### Calculated band gaps of crystals of space group R-3c

For 9 crystals of space group R-3c, band gaps were calculated with MS2 using GPAW 26.7.0. The results are given below. Relaxation of the structures had been done separately with PBEsol. The mean atomic mass follows directly from the composition and is not a calculation result.

| crystal | band gap (eV) | mean atomic mass (u) |
|---|---|---|
| Ga2Se3 | 0.0 | 75.3 |
| LaFeO3 | 1.4 | 48.6 |
| In2O3 | 1.4 | 55.5 |
| Ga2O3 | 2.9 | 37.5 |
| AlH3 | 3.2 | 7.5 |
| CdCO3 | 3.2 | 34.5 |
| YAlO3 | 5.5 | 32.8 |
| AlBO3 | 6.5 | 17.2 |
| Al2O3 | 6.6 | 20.4 |

The band gap ranges from 0.0 eV for Ga2Se3 to 6.6 eV for Al2O3. A higher mean atomic mass mostly goes with a smaller band gap in this table. Al2O3 and AlH3 do not follow this tendency. Al2O3 has the higher mean atomic mass (20.4 u against 7.5 u), but its band gap is larger (6.6 eV against 3.2 eV). Mean band gap: 5.5 eV for the 4 crystals that contain aluminium, 1.8 eV for the remaining ones. Along the series Al2O3 6.6 eV, Ga2O3 2.9 eV, In2O3 1.4 eV, where one element moves down its group, the band gap falls at each step.